Calculations with r2SCAN in GPAW 26.7.0 gave the longitudinal speed of sound and band gap of 6 crystals of space group P-43m that contain phosphorus shown in the table. The mean atomic mass listed for each crystal follows directly from its formula.

| crystal | longitudinal speed of sound (km/s) | mean atomic mass (u) | band gap (eV) |
|---|---|---|---|
| Al4AsP3 | 7.522 | 34.5 | 1.6 |
| Al3InP4 | 6.938 | 40.0 | 2.1 |
| Al4SbP3 | 6.864 | 40.3 | 0.9 |
| Al4As3P | 6.474 | 45.5 | 1.7 |
| AlIn3P4 | 5.427 | 61.9 | 1.7 |
| In4SbP3 | 4.502 | 84.2 | 0.4 |

Sorted by longitudinal speed of sound, the crystals appear in exactly the reverse order of their sorting by mean atomic mass.